**Calculated values of lattice parameter a and c-axis product of resistivity and mean free path across crystals of space group P-6m2 that contain carbon**

For 16 crystals of space group P-6m2 that contain carbon, the table reports the lattice parameter a and c-axis product of resistivity and mean free path. All entries come from PBEsol calculations that we run in VASP 6.6.1.

| crystal | a (Å) | c-axis product of resistivity and mean free path (×10⁻¹⁶ Ω m²) |
|---|---|---|
| HfAlC2 | 3.71 | 4.316 |
| TaVCN | 3.53 | 4.628 |
| AlMoC2 | 3.48 | 7.933 |
| AlWC2 | 3.51 | 8.207 |
| ZrVC2 | 3.67 | 10.078 |
| TiNb2CN2 | 2.95 | 12.399 |
| TaW2CN2 | 2.90 | 12.542 |
| TaMo2CN2 | 2.90 | 13.120 |
| TiTa2CN2 | 2.95 | 15.155 |
| NbMo2CN2 | 2.90 | 16.418 |
| TiV2CN2 | 2.80 | 19.893 |
| TiMo2CN2 | 2.86 | 51.446 |
| Nb2VCN2 | 2.90 | 56.285 |
| TiW2CN2 | 2.87 | 106.947 |
| Nb2MoCN2 | 2.93 | 109.627 |
| Ta2WCN2 | 2.93 | 239.701 |

- The c-axis product of resistivity and mean free path ranges from 4.316 ×10⁻¹⁶ Ω m² for HfAlC2 to 239.701 ×10⁻¹⁶ Ω m² for Ta2WCN2.
- The c-axis product of resistivity and mean free path and the lattice parameter a run in opposite directions: where the c-axis product of resistivity and mean free path is larger, the lattice parameter a is usually smaller.
- One exception is Ta2WCN2: its c-axis product of resistivity and mean free path is larger than that of TiV2CN2 (239.701 ×10⁻¹⁶ Ω m² against 19.893 ×10⁻¹⁶ Ω m²), yet its lattice parameter a is larger (2.93 Å against 2.80 Å).
- Nb2MoCN2 and TaW2CN2 form another exception. Nb2MoCN2 has the larger c-axis product of resistivity and mean free path (109.627 ×10⁻¹⁶ Ω m² versus 12.542 ×10⁻¹⁶ Ω m²), yet its lattice parameter a is larger (2.93 Å versus 2.90 Å).
- The series TiV2CN2 19.893 ×10⁻¹⁶ Ω m², TiNb2CN2 12.399 ×10⁻¹⁶ Ω m², TiTa2CN2 15.155 ×10⁻¹⁶ Ω m² differs in one element only, taken down a group, yet its c-axis product of resistivity and mean free path goes up and down.